The densities of states near the Fermi level of crystals that contain gold from calculation

We start with 7 crystals that contain gold. Their densities of states near the Fermi level were calculated with PBEsol in CP2K, and the table shows the results. Keep in mind that a different method, PBE, was used to relax the crystal structures before these calculations were done. The column with the mean atomic mass follows from the formula alone, not from the calculations.

```
crystal,structure,DOS within 0.2 eV of the Fermi level (states/eV per atom),mean atomic mass (u)
Al4AuPd,R-3m,0.35,69
CdNi2Au2Ge,P-6m2,0.63,116
Au7Mo,Im-3m,1.24,184
InAu2Sb3,Imm2,0.46,146
Au7W,Im-3m,1.22,195
TaAuPb2O6,Fm-3m,0.27,89
Li3AuBr4,I4/mmm,0.09,67
```

At one end of the range is Au7Mo, whose density of states near the Fermi level is highest in the table at 1.24 states/eV per atom, and at the other end is Li3AuBr4, whose density of states near the Fermi level is lowest, at 0.09 states/eV per atom. Crystals with a higher density of states near the Fermi level tend to have a higher mean atomic mass as well, although the trend is not strict. Look at Al4AuPd and TaAuPb2O6 to see that the rule is not strict: Al4AuPd has a higher density of states near the Fermi level (0.35 states/eV per atom against 0.27 states/eV per atom), but a lower mean atomic mass (69 u against 89 u).